Volume per atom and maximum zone-centre phonon frequency without LO shift of crystals of three elements

We calculated the volume per atom and maximum zone-centre phonon frequency without LO shift of 15 crystals of three elements. The method was PBE. The program was VASP 6.6.1. The results are collected in the table below. One column is different from the others. The mean atomic mass comes from the formula, not from the calculations.

```
crystal      structure  mean atomic mass (u)  volume per atom (Å³)  max. phonon at Γ, no LO shift (cm⁻¹)
RbLaCl4           R-3m                  61.0                  32.6                                232.26
ZnHg2Te3            C2                 141.6                  31.8                                183.07
MgInSn2        Heusler                  94.1                  26.2                                135.42
YPtBi     half-Heusler                 164.3                  25.6                                154.01
AlAgSe2          I-42d                  73.2                  25.3                                342.69
TlIO4            F-43m                  65.9                  24.7                                801.36
SrGa2P2       P6_3/mmc                  57.8                  22.9                                302.78
SnPbO2             R3m                  89.5                  19.2                                414.24
KIO4            I4_1/a                  38.3                  18.6                                809.23
AuReO4          I4_1/a                  74.5                  15.4                                895.48
ZrCdN2            R-3m                  57.9                  13.1                                567.24
HfSnO4         P-42_1m                  60.2                  12.7                                747.87
YTi3N4           Pm-3m                  36.1                  10.9                                678.95
Sc3AlN4           Cmmm                  27.2                  10.8                                678.76
SiCO4           P4/nbm                  17.3                   6.9                               1063.17
```

Let us start with the maximum zone-centre phonon frequency without LO shift. SiCO4 has the highest maximum zone-centre phonon frequency without LO shift in the table, at 1063.17 cm⁻¹. MgInSn2 has the lowest, at 135.42 cm⁻¹. The maximum zone-centre phonon frequency without LO shift and the volume per atom tend to move in opposite directions. Where the maximum zone-centre phonon frequency without LO shift is higher, the volume per atom is usually smaller. A few crystals may not follow this. Take TlIO4 and ZrCdN2 as a counterexample. Their maximum zone-centre phonon frequency without LO shift values are 801.36 cm⁻¹ and 567.24 cm⁻¹. Their volume per atom values are 24.7 Å³ and 13.1 Å³. So TlIO4 has the higher maximum zone-centre phonon frequency without LO shift, but its volume per atom is larger. Take the 6 crystals that contain oxygen. Their maximum zone-centre phonon frequency without LO shift averages 788.56 cm⁻¹. The other crystals average 363.91 cm⁻¹.